Here we have 10 crystals that contain zinc, and for each one the table lists the Debye temperature, Young's modulus, minimum optical phonon frequency and Poisson's ratio, which we calculated with PBEsol in the unnamed code.

```
crystal      structure  elastic Debye temperature (K)  Young's modulus (GPa)  min. optical phonon at Γ (cm⁻¹)  Poisson's ratio
Mg2Zn3TeSe4        R3m                         228.07                  48.88                             24.5           0.3456
SrZnF4          Cmc2_1                         334.78                  71.02                             63.7           0.3321
ZnCu2PbS4        I-42m                         261.53                  66.30                             68.1           0.3485
Li2ZnSiS4       Pmn2_1                         343.36                  51.32                             72.1           0.3198
ZnHgSe2             Cm                         189.57                  51.76                             19.3           0.3473
Zn2SeS           P-4m2                         309.05                  82.40                             78.0           0.3081
Ti2ZnSn           Pmmm                         387.19                 158.22                            115.2           0.2767
Zn2CdHg2Te5       Imm2                         168.02                  45.36                             18.0           0.3312
ZnAlGaSe4          I-4                         266.83                  64.34                             78.5           0.2469
Zn2Cd3Te3S2        R3m                         193.65                  45.28                             21.4           0.3472
```

The minimum optical phonon frequency spans from 18.0 cm⁻¹ for Zn2CdHg2Te5 up to 115.2 cm⁻¹ for Ti2ZnSn. There's a tendency here. Where the Debye temperature is higher, the minimum optical phonon frequency is usually higher as well. Not every crystal fits, though. SrZnF4 has a Debye temperature of 334.78 K against 266.83 K for ZnAlGaSe4, but its minimum optical phonon frequency, at 63.7 cm⁻¹, is lower than the 78.5 cm⁻¹ of ZnAlGaSe4. For the minimum optical phonon frequency, the 3 crystals that contain tellurium give a mean of 21.3 cm⁻¹, and all the others a mean of 70.7 cm⁻¹.